Electron affinity, ionisation energy and minimum direct gap calculated for films with (11-20) faces

Using SIESTA, we computed the electron affinity, ionisation energy and minimum direct gap of 13 films with (11-20) faces at the PBE+D3(BJ) level. The results are listed in the table. Prior to these calculations, the crystal structures were relaxed with PBE.

```
crystal           crystal structure    film  electron affinity (eV)  ionisation energy (eV)  minimum direct gap (eV)
Mg5Se2S3(11-20)                 R3m   6.2 Å                    2.93                   5.897                      3.0
Mg2ZnTe2S(11-20)               P3m1   8.7 Å                    3.56                   5.673                      2.1
In4SbAs3(11-20)                P3m1  11.1 Å                    4.03                   4.712                      0.7
Zn3CdS4(11-20)                 P3m1   3.9 Å                    2.99                   6.072                      3.1
Cd5Se2S3(11-20)                 R3m   8.5 Å                    4.09                   5.797                      1.7
Zn2SeS(11-20)                  P3m1   5.9 Å                    3.35                   6.137                      2.8
Al4C3(11-20)                   R-3m   8.4 Å                    3.71                   4.647                      1.1
MgAlInO4(11-20)                 R3m   6.6 Å                    3.96                   5.743                      1.9
LaAgO2(11-20)              P6_3/mmc   3.8 Å                    1.59                   4.524                      2.9
SiSnC2(11-20)                  P3m1   8.4 Å                    4.33                   4.666                      0.3
Al3GaAs3P(11-20)                R3m   8.0 Å                    4.01                   5.231                      1.5
Al2Ga3As5(11-20)                R3m   8.1 Å                    3.87                   5.016                      1.5
In5As3P2(11-20)                 R3m   8.6 Å                    3.85                   4.937                      1.1
```

In general, the electron affinity decreases as the minimum direct gap increases, so that a larger minimum direct gap mostly goes with a smaller electron affinity. Comparing Cd5Se2S3(11-20) and Al4C3(11-20) shows a deviation from this behaviour, since Cd5Se2S3(11-20) combines a larger minimum direct gap (1.7 eV against 1.1 eV) with an electron affinity that is larger (4.09 eV against 3.71 eV). The largest electron affinity in the table belongs to SiSnC2(11-20) (4.33 eV) and the smallest electron affinity to LaAgO2(11-20) (1.59 eV).